Calculated effective electron mass, band gap and mean nearest-neighbour distance for crystals of space group R-3 that contain sulfur

The table lists 9 crystals of space group R-3 that contain sulfur with their effective electron mass, band gap and mean nearest-neighbour distance, calculated with PBE in VASP 6.6.1.

```
crystal    electron mass (mₑ)  band gap (eV)  mean nearest-neighbour distance (Å)
ZnCdC2S6                  0.5            0.6                                1.898
Ba2TaPS6                  0.1            0.6                                2.596
MgCdC2S6                  0.5            0.9                                1.904
Ba2TaSbS6                 0.2            0.6                                2.618
WSO6                      1.0            1.9                                1.687
Ba2TaBiS6                 0.2            0.9                                2.626
MoS3O12                   1.2            1.2                                1.598
AlGaS3                    0.1            1.4                                2.396
Ba2TaAsS6                 0.2            0.7                                2.603
```

Ba2TaBiS6 has the largest mean nearest-neighbour distance in the table, 2.626 Å, and MoS3O12 the smallest, 1.598 Å. Comparing any two crystals, the one with the larger effective electron mass usually has the smaller mean nearest-neighbour distance. The tendency does not hold for Ba2TaSbS6 and AlGaS3. Although Ba2TaSbS6 has the larger effective electron mass, 0.2 mₑ compared with 0.1 mₑ, its mean nearest-neighbour distance of 2.618 Å is larger than the 2.396 Å of AlGaS3. Ba2TaBiS6 and Ba2TaPS6 also do not follow the rule. Judged by effective electron mass, Ba2TaBiS6 ranks above Ba2TaPS6 (0.2 mₑ against 0.1 mₑ), whereas its mean nearest-neighbour distance is larger than that of Ba2TaPS6, at 2.626 Å compared with 2.596 Å. Along Ba2TaPS6 2.596 Å, Ba2TaAsS6 2.603 Å, Ba2TaSbS6 2.618 Å, Ba2TaBiS6 2.626 Å, where one element is replaced by the next in its group, the mean nearest-neighbour distance grows step by step.